Table of density and volume per atom: crystals that contain thallium

For 14 crystals that contain thallium, the table shows density and volume per atom. These are results of PET-MAD-S 1.6 calculations run in UPET 0.3.1. Unlike the other columns, mean atomic mass follows from the formula alone.

| crystal | structure | mean atomic mass (u) | density (g/cm³) | volume per atom (Å³) |
|---|---|---|---|---|
| Ti12In2TlSn | P-6m2 | 70.45 | 6.5 | 18.0 |
| Mg2GaTl | F-43m | 80.68 | 5.9 | 22.8 |
| InTlAg2S4 | I-4 | 82.90 | 5.5 | 25.1 |
| AlTlAsP | P3m1 | 84.31 | 5.6 | 25.2 |
| Al4Tl4SbAs3P4 | P3m1 | 87.24 | 5.6 | 25.9 |
| Al3Tl3SbAs2P3 | P31m | 88.22 | 5.6 | 26.2 |
| Tl2HgBiF6 | Fm-3m | 93.23 | 7.4 | 21.0 |
| AlTlSbP | P3m1 | 96.02 | 5.7 | 28.0 |
| InTlAu2S4 | P222_1 | 105.17 | 6.9 | 25.4 |
| InTlAsBr | Fmmm | 118.51 | 6.6 | 29.7 |
| TlCl | Cmcm | 119.91 | 6.5 | 30.8 |
| La2TlCdAg4 | P4/mmm | 128.26 | 9.1 | 23.5 |
| KTl2Bi | Heusler | 164.21 | 8.2 | 33.4 |
| TlBi | R-3m | 206.68 | 10.8 | 31.6 |

On the whole, the mean atomic mass is higher where the volume per atom is larger. One exception: Al3Tl3SbAs2P3 has a larger volume per atom than La2TlCdAg4, 26.2 Å³ against 23.5 Å³, but a lower mean atomic mass, 88.22 u against 128.26 u. Likewise for InTlAg2S4 and Tl2HgBiF6. The volume per atom of InTlAg2S4 is larger (25.1 Å³ against 21.0 Å³), but its mean atomic mass is lower (82.90 u against 93.23 u). The smallest volume per atom is that of Ti12In2TlSn, 18.0 Å³. The largest is that of KTl2Bi, 33.4 Å³.